**Results for crystals of three elements: mean nearest-neighbour distance and density**

This table collects calculated mean nearest-neighbour distance and density for 11 crystals of three elements, obtained with PBE+D3(BJ) in GPAW. Unlike the other columns, the mean atomic mass comes directly from the formula, not from the calculations.

| crystal | mean nearest-neighbour distance (Å) | mean atomic mass (u) | density (g/cm³) |
|---|---|---|---|
| SiPbP2 (R3m) | 2.34 | 74.3 | 4.849 |
| BiAsTe (P3m1) | 2.90 | 137.2 | 7.919 |
| PtSn2Te6 (P-3m1) | 2.90 | 133.1 | 7.929 |
| TaMoSe4 (P-3m1) | 2.56 | 98.8 | 7.987 |
| Ti2Se3S (P-3m1) | 2.50 | 60.8 | 5.083 |
| VSbTe4 (P-6m2) | 2.86 | 113.9 | 7.132 |
| GeSeS (P2_1/m) | 2.46 | 61.2 | 4.897 |
| TaWSe4 (P-3m1) | 2.56 | 113.4 | 9.158 |
| NiPdTe4 (P2/m) | 2.60 | 112.6 | 8.240 |
| TiMo3Se8 (Pmm2) | 2.53 | 80.6 | 6.738 |
| TaAsCl (P6_3mc) | 2.58 | 97.1 | 8.268 |

Crystals with a higher mean atomic mass mostly have a larger mean nearest-neighbour distance as well, though not without exception. Compare SiPbP2 and Ti2Se3S: the mean atomic mass is 74.3 u for SiPbP2 and 60.8 u for Ti2Se3S, yet the mean nearest-neighbour distance of SiPbP2, 2.34 Å, is smaller than that of Ti2Se3S, 2.50 Å.